This record gives calculated maximum shift of a host atom and density of states near the Fermi level for 9 point defects in crystals that contain platinum. The calculations were run in VASP with PBE+D3(BJ).

```
crystal     crystal structure                                                                  defect  max. shift of a host atom (Å)  DOS within 0.4 eV of the Fermi level (states/eV per atom)
Pt3Se4S2                   R3                        S-on-Se antisite (site 1 of 2), cell of 36 atoms                           0.04                                                        0.2
PtSnSe3S                 P3m1                                       Li interstitial, cell of 25 atoms                           0.31                                                        0.2
Pt2Se3S                    Cm               S-on-Pt antisite (next to 2 S and 4 Se), cell of 36 atoms                           0.51                                                        0.2
Pt3Se5S                  P3m1                        S-on-Pt antisite (site 1 of 3), cell of 36 atoms                           0.14                                                        0.3
Pt2Sn2Se7S               P3m1                                       Se interstitial, cell of 37 atoms                           0.34                                                        0.3
PtTe2               CdI2 type                                        O interstitial, cell of 28 atoms                           0.37                                                        0.4
PtSe2               CdI2 type  Se vacancy, +1.6% biaxial strain in the (0001) plane, cell of 26 atoms                           0.12                                                        0.4
TiPtSe4                 P-3m1                                            Ti vacancy, cell of 23 atoms                           0.08                                                        0.4
NiPtTe2                   R3m                                            Ni vacancy, cell of 27 atoms                           0.50                                                        0.5
```

The density of states near the Fermi level did not follow the maximum shift of a host atom in any evident way.